Computed volume per atom, density and formation energy for crystals that contain sodium

Using SevenNet at the SevenNet-l3i5 level, we obtained the volume per atom, density and formation energy of 16 crystals that contain sodium, as listed below. From the formula alone, the mean atomic mass is fixed, so it is not a computed result.

```
crystal            structure  volume per atom (Å³)  density (g/cm³)  formation energy (eV/atom)  mean atomic mass (u)
Na2ZnPt               P4/mmm                  19.9             6.39                     −0.0438                    77
NaAu7O4                 C2/m                  18.0            11.27                     −0.2229                   122
NaMn2InTe4             I-42m                  35.1             4.48                     −0.3650                    95
BaNa2Sr3Li2H12         P-4m2                  12.8             3.06                     −0.3706                    24
NaZnO4                  P2/m                  11.3             3.73                     −0.7479                    25
Na2LiN3O6               Imm2                  12.8             2.07                     −0.8959                    16
NaCuO                 P4/mmm                  14.5             3.92                     −0.9158                    34
NaCdO2                  R-3m                  13.4             5.19                     −0.9758                    42
RbNaSe          half-Heusler                  36.5             2.85                     −0.9760                    62
Na2LiAsO4              P-6m2                  12.1             3.30                     −1.2813                    24
NaCuRe2O8                I-4                  15.4             5.27                     −1.4702                    49
NaLiY2Se4                 Cm                  24.7             4.40                     −1.6751                    65
Na2TaSbO6                R-3                  12.0             6.13                     −2.1186                    44
RbNaGeF6                P3m1                  17.0             3.20                     −2.7365                    33
NaBe2BO3F2               R32                  11.0             2.31                     −2.7982                    15
K2NaAlF6               Fm-3m                  14.0             2.86                     −3.2467                    24
```

Of all entries, RbNaSe has the largest volume per atom (36.5 Å³) and NaBe2BO3F2 the smallest (11.0 Å³). With few exceptions, the volume per atom is larger where the mean atomic mass is higher. One departure from this trend involves Na2TaSbO6 and K2NaAlF6: although the mean atomic mass of Na2TaSbO6 is higher (44 u versus 24 u), its volume per atom, 12.0 Å³, is smaller than that of K2NaAlF6, 14.0 Å³. Of the crystals in the table, 9 contain oxygen. Their mean volume per atom is 13.4 Å³, whereas that of the others is 22.9 Å³.